Crystals of space group P4/nmm: lattice parameter a and band gap

Calculations with r2SCAN+D4 in VASP 6.6.1 gave the lattice parameter a and band gap listed here. The table holds 8 crystals of space group P4/nmm.

```
crystal   a (Å)  band gap (eV)
MgAgSb   4.3942          0.000
CsCdSb   4.9474          0.000
NaMgSb   4.6101          1.462
NaMgAs   4.3804          1.740
NaMgP    4.2728          2.369
BiBrO    3.9167          2.562
NaHO     4.4001          4.246
LiHO     3.4719          5.006
```

Sort the crystals by band gap. The lattice parameter a then mostly falls along the list. So a larger band gap tends to go with a smaller lattice parameter a. Compare NaHO with NaMgAs. NaHO has the larger band gap: 4.246 eV against 1.740 eV. Its lattice parameter a is larger, though: 4.4001 Å against 4.3804 Å.

Group the crystals. 3 of them contain oxygen, with a mean band gap of 3.938 eV. The others give a mean of 1.114 eV. The band gap falls down the group in NaMgP 2.369 eV, NaMgAs 1.740 eV, NaMgSb 1.462 eV. There is no step where it rises.